The table lists the density of states near the Fermi level, band gap, formation energy and mean nearest-neighbour distance of 6 crystals that contain oxygen. All values were calculated with PBEsol in the unnamed plane-wave code.

| crystal | structure | DOS within 0.2 eV of the Fermi level (states/eV per atom) | band gap (eV) | formation energy (eV/atom) | mean nearest-neighbour distance (Å) |
|---|---|---|---|---|---|
| LaNiPO | P4/nmm | 0.38 | 0.0 | -2.01 | 2.2889 |
| BaCaO2 | R-3m | 0.36 | 0.0 | -2.10 | 2.2328 |
| Sr2HfRuO6 | P4/mmm | 0.45 | 0.0 | -2.62 | 2.1455 |
| SrNbAl2O6 | I-42m | 0.49 | 0.0 | -2.73 | 1.9746 |
| LaTi2PbO6 | R32 | 0.29 | 0.0 | -2.88 | 2.0823 |
| Ca2TiNbO6 | P4/mmm | 0.19 | 0.0 | -3.02 | 2.0859 |

Of all entries, LaNiPO has the highest formation energy (-2.01 eV/atom). Ca2TiNbO6 has the lowest (-3.02 eV/atom). There is a tendency for the formation energy to increase with the mean nearest-neighbour distance. The tendency does not hold for Ca2TiNbO6 and SrNbAl2O6. Although the mean nearest-neighbour distance of Ca2TiNbO6 is larger (2.0859 Å against 1.9746 Å), its formation energy is lower (-3.02 eV/atom against -2.73 eV/atom).